# Results for point defects in crystals that contain indium: distance to the site's neighbours and density of states near the Fermi level

Using the unnamed code and r2SCAN, we obtained the distance to the site's neighbours and density of states near the Fermi level of 11 point defects in crystals that contain indium, listed in the table that follows.

<table>
<tr><th>crystal</th><th>crystal structure</th><th>defect</th><th>mean distance to neighbours (Å)</th><th>DOS within 0.4 eV of the Fermi level (states/eV per atom)</th></tr>
<tr><td>GaInSe3</td><td>R3c</td><td>12.5% Ge</td><td>2.6974</td><td>0.07</td></tr>
<tr><td>AlGaInBSb4</td><td>Cm</td><td>Ge-doped, cell of 32 atoms</td><td>2.7262</td><td>0.12</td></tr>
<tr><td>In2CO</td><td>P3m1</td><td>Cl-doped, cell of 36 atoms</td><td>2.6943</td><td>0.14</td></tr>
<tr><td>LuInAu2</td><td>Heusler</td><td>Zn-doped, cell of 32 atoms</td><td>2.9801</td><td>0.32</td></tr>
<tr><td>In3Au2Sn</td><td>R3m</td><td>Cd-doped, cell of 24 atoms</td><td>2.8676</td><td>0.33</td></tr>
<tr><td>In3Au4Sn3</td><td>P3m1</td><td>8.33% Pt</td><td>2.7898</td><td>0.34</td></tr>
<tr><td>In4Te3</td><td>R-3m</td><td>16.7% Cl</td><td>3.2523</td><td>0.34</td></tr>
<tr><td>In2Pt</td><td>antifluorite</td><td>Mg-doped, cell of 24 atoms</td><td>2.7750</td><td>0.39</td></tr>
<tr><td>Al3In</td><td>I4/mmm</td><td>Pb-doped, cell of 32 atoms</td><td>3.1128</td><td>0.41</td></tr>
<tr><td>Ti2In5</td><td>P4/mbm</td><td>Mg-doped, cell of 28 atoms</td><td>3.0556</td><td>0.66</td></tr>
<tr><td>Sc9ZrIn2</td><td>P4/mmm</td><td>5.56% Hf</td><td>3.1686</td><td>1.24</td></tr>
</table>

Sc9ZrIn2 with 5.56% Hf has the highest density of states near the Fermi level in the table, at 1.24 states/eV per atom, and GaInSe3 with 12.5% Ge has the lowest density of states near the Fermi level, at 0.07 states/eV per atom. Crystals with a larger distance to the site's neighbours tend to have a higher density of states near the Fermi level as well, though not necessarily without exceptions. Zn-doped LuInAu2 and Mg-doped In2Pt run against this pattern. Zn-doped LuInAu2 has the larger distance to the site's neighbours (2.9801 Å vs. 2.7750 Å), and still its density of states near the Fermi level, 0.32 states/eV per atom, is lower than the 0.39 states/eV per atom found for Mg-doped In2Pt.